### Overview of maximum gap near the Fermi level, distance to the site's neighbours and change in volume per atom in sulfur-doped crystals that contain phosphorus

Below are the maximum gap near the Fermi level, distance to the site's neighbours and change in volume per atom of 14 sulfur-doped crystals that contain phosphorus. Every value was computed with PBEsol using GPAW.

\begin{tabular}{lrrrrr}
\hline
crystal & crystal structure & defect & max. gap near the Fermi level (eV) & mean distance to neighbours (Å) & change in volume (\%) \\
\hline
Al4AsP3 & Pm & S-doped, cell of 32 atoms & 1.5 & 2.45 & -0.1 \\
BP & zinc blende & S-doped, cell of 32 atoms & 1.1 & 1.97 & -0.3 \\
AlP & zinc blende & S-doped, cell of 32 atoms & 1.4 & 2.44 & -0.6 \\
AlIn3As2P2 & Cmm2 & S-doped, cell of 32 atoms & 0.6 & 2.58 & 0.2 \\
Al3In2As3P2 & R3m & S-doped, cell of 30 atoms & 0.3 & 2.49 & 0.1 \\
B6AsP5 & Cm & S-doped, cell of 24 atoms & 0.9 & 1.99 & -0.2 \\
Al5AsP4 & I-4m2 & S-doped, cell of 30 atoms & 1.4 & 2.43 & -0.6 \\
Al2AsP & P-4m2 & S-doped, cell of 32 atoms & 1.0 & 2.44 & -1.2 \\
AlIn2AsP2 & I-4m2 & S-doped, cell of 30 atoms & 0.9 & 2.60 & -0.3 \\
Al2InAsP2 & P3m1 & S-doped, cell of 24 atoms & 0.4 & 2.46 & -0.4 \\
AlInP2 & R3m & S-doped, cell of 28 atoms & 1.2 & 2.53 & 0.1 \\
B3PN2 & Cm & S-doped, cell of 36 atoms & 0.6 & 1.89 & 3.5 \\
Zn2PI & R3m & S-doped, cell of 28 atoms & 1.0 & 2.37 & -0.5 \\
Al4As3P & Pmm2 & S-doped, −2.4\% biaxial strain in the (001) plane, cell of 32 atoms & 0.9 & 2.42 & -0.1 \\
\hline
\end{tabular}

S-doped AlIn2AsP2 has the largest distance to the site's neighbours in the table, at 2.60 Å, while S-doped B3PN2 has the smallest distance to the site's neighbours, at 1.89 Å. There is no clear trend linking the maximum gap near the Fermi level to the distance to the site's neighbours in this set. Taking only the 3 crystals that contain boron, the mean distance to the site's neighbours is 1.95 Å. For the others it is 2.47 Å.